Summary of ionisation energy and minimum direct gap for films that contain indium

Below are 6 films that contain indium. Their ionisation energy and minimum direct gap were calculated using PBE+D3 as implemented in GPAW 26.7.0. The geometries used here come from an earlier relaxation with LDA.

| crystal | crystal structure | film | ionisation energy (eV) | minimum direct gap (eV) |
|---|---|---|---|---|
| InAs(110) | zinc blende | 8.5 Å | 4.87 | 0.9 |
| AlGaInAs3(11-20) | – | 8 Å, As at the surface | 5.07 | 1.4 |
| InP(110) | zinc blende | 8.2 Å | 5.15 | 1.5 |
| Al2Ga2In2As5P(11-20) | – | 8 Å, P at the surface | 5.16 | 1.4 |
| Al2Ga2In2SbAs5(11-20) | – | 8 Å, Sb at the surface | 4.94 | 1.4 |
| Al2Ga2In2As5N(11-20) | – | 8 Å, N at the surface | 5.04 | 1.0 |

InP(110) has the largest minimum direct gap in the table (1.5 eV), and InAs(110) the smallest minimum direct gap (0.9 eV). In most cases a crystal with a higher ionisation energy also has a larger minimum direct gap. Not every pair fits. Al2Ga2In2As5P(11-20) has an ionisation energy of 5.16 eV and InP(110) one of 5.15 eV, yet the minimum direct gap of Al2Ga2In2As5P(11-20) (1.4 eV) is smaller than that of InP(110) (1.5 eV).